**Calculated values of Debye temperature, Poisson's ratio and refractive index across crystals of space group Fm-3m that contain antimony**

The table below lists the calculated Debye temperature, Poisson's ratio and refractive index of 9 crystals of space group Fm-3m that contain antimony. All values were obtained with PBEsol in VASP.

```
crystal	elastic Debye temperature (K)	Poisson's ratio	long-wavelength refractive index
LiSbF6	297	0.285	1.4
Ba2AlSbO6	551	0.237	2.1
Rb2NbSbO6	625	0.214	2.3
Cs2AgSbCl6	177	0.345	2.2
Ca2AlSbO6	697	0.249	2.0
Li3Sb	361	0.178	3.2
K2TaSbO6	630	0.226	2.1
Cs2NbSbO6	558	0.213	2.4
K2NbSbO6	685	0.226	2.2
```

There is a broad tendency for the refractive index to be lower in crystals whose Poisson's ratio is higher. The trend does not hold for Cs2AgSbCl6 and Ba2AlSbO6. Although the Poisson's ratio of Cs2AgSbCl6, 0.345, is higher than that of Ba2AlSbO6, 0.237, its refractive index is higher, at 2.2 against 2.1.

Calculations of this kind do not show whether all of these crystals can be made, and some of them exist only on paper.